## Results for point defects in crystals that contain titanium: distance to the site's neighbours, density of states near the Fermi level and change in volume per atom

The table below lists the distance to the site's neighbours, density of states near the Fermi level and change in volume per atom of 12 point defects in crystals that contain titanium, which I calculated with LDA in SIESTA.

```
crystal      crystal structure                      defect  mean distance to neighbours (Å)  DOS within 0.4 eV of the Fermi level (states/eV per atom)  change in volume (%)
Ti4AlRu5                P4/mmm                      25% Hf                            2.862                                                       0.30                 3.269
TiW7                      Cmmm                    14.3% Ta                            2.749                                                       0.65                 1.064
ZrTi3Si4                    Pm                    12.5% Al                            2.634                                                       0.42                 1.518
Ti3Co2NiSi3               Amm2                    16.7% In                            2.607                                                       0.69                 4.702
TiS                  NiAs type                    12.5% Se                            2.518                                                       0.58                 2.191
Ti3Nb2N5                I4/mmm                       20% P                            2.484                                                       0.44                14.665
ZrTiSe2S2                P-3m1                       25% P                            2.456                                                       0.31                -2.256
TiPtS4                   P-3m1  Ga-doped, cell of 24 atoms                            2.451                                                       0.19                -0.072
Ti4NbN5                   Immm                       10% O                            2.197                                                       0.41                 0.386
Li3Ti4O8                  C2/m                    12.5% Hf                            2.071                                                       0.24                 2.243
LiTi2O4                 spinel                     6.25% B                            2.050                                                       0.18                 1.939
TiIrO4                    Cmmm                     12.5% N                            1.949                                                       0.29                 0.856
```

The density of states near the Fermi level ranges from 0.18 states/eV per atom for LiTi2O4 with 6.25% B up to 0.69 states/eV per atom for Ti3Co2NiSi3 with 16.7% In. Where the distance to the site's neighbours is larger, the density of states near the Fermi level is mostly higher as well. Compare Ti4AlRu5 with 25% Hf and TiS with 12.5% Se. The distance to the site's neighbours is 2.862 Å for Ti4AlRu5 with 25% Hf and 2.518 Å for TiS with 12.5% Se, the density of states near the Fermi level 0.30 states/eV per atom and 0.58 states/eV per atom. Here the crystal with the larger distance to the site's neighbours has the lower density of states near the Fermi level, contrary to the trend. The distance to the site's neighbours hardly separates ZrTi3Si4 with 12.5% Al from Ti3Co2NiSi3 with 16.7% In, at 2.634 Å and 2.607 Å, while the density of states near the Fermi level does, at 0.42 states/eV per atom and 0.69 states/eV per atom.